The following densities of states near the Fermi level of 9 crystals that contain silicon were calculated with Quantum ESPRESSO at the PBEsol level. All crystal structures are those relaxed with r2SCAN before the present runs. Unlike the other columns, the mean atomic mass follows directly from the formula.

| crystal | DOS within 0.2 eV of the Fermi level (states/eV per atom) | mean atomic mass (u) |
|---|---|---|
| ZrSi2 (Fddd) | 0.34 | 49.13 |
| Nb2SiC (R-3m) | 0.64 | 56.48 |
| TiMoSi2Ge2 (F222) | 0.44 | 57.54 |
| VMoSi2Ge2 (F222) | 0.56 | 58.05 |
| NbMoSi2Ge2 (F222) | 0.46 | 65.05 |
| Si3Ge3PbC (R3m) | 0.21 | 65.17 |
| ZrHfSi3 (Cc) | 0.48 | 70.79 |
| HfTiSi2Ge2 (C2) | 0.35 | 71.30 |
| SiSn (rock salt) | 0.53 | 73.40 |

Knowing the mean atomic mass of a crystal here says little about its density of states near the Fermi level. A close mean atomic mass, 65.05 u against 65.17 u, does not give NbMoSi2Ge2 and Si3Ge3PbC a close density of states near the Fermi level, which is 0.46 states/eV per atom against 0.21 states/eV per atom. The densities of states near the Fermi level span 0.21 states/eV per atom (Si3Ge3PbC) to 0.64 states/eV per atom (Nb2SiC).